The table below lists the maximum gap near the Fermi level and maximum atomic spin moment of 7 point defects in crystals that contain cadmium, as calculated with PBE in VASP. The structural parameters on which these values rest were obtained in an earlier relaxation with PBEsol.

```
crystal      crystal structure                                       defect  max. gap near the Fermi level (eV)  max. spin moment of an atom (μB)
MgCdCl4                    I-4                   In-doped, cell of 30 atoms                               2.639                             0.346
CdMoSiO6                  P312                  O vacancy, cell of 26 atoms                               1.963                             0.740
ZnCdSn2O6                   R3                   In-doped, cell of 40 atoms                               1.222                             0.073
GaInCdO4                   R3m                 In vacancy, cell of 27 atoms                               0.948                             0.399
Zn2Cd2TeSe3               P3m1  Cd vacancy (next to 4 Se), cell of 31 atoms                               0.920                             0.000
ZnCdSe2                    R3m                 Cd vacancy, cell of 27 atoms                               0.914                             0.000
Cd3Te2Se                 I-4m2  Cd vacancy (next to 4 Te), cell of 29 atoms                               0.707                             0.000
```

A mean maximum atomic spin moment of 0.000 μB is found for the 3 entries that contain selenium, compared with 0.390 μB for the rest of the table. Crystals with a larger maximum gap near the Fermi level tend, on the whole, to have a larger maximum atomic spin moment as well. An exception is In-doped MgCdCl4 compared with the O vacancy in CdMoSiO6: its maximum gap near the Fermi level is larger, 2.639 eV against 1.963 eV, yet its maximum atomic spin moment, 0.346 μB, is smaller than the 0.740 μB of the O vacancy in CdMoSiO6.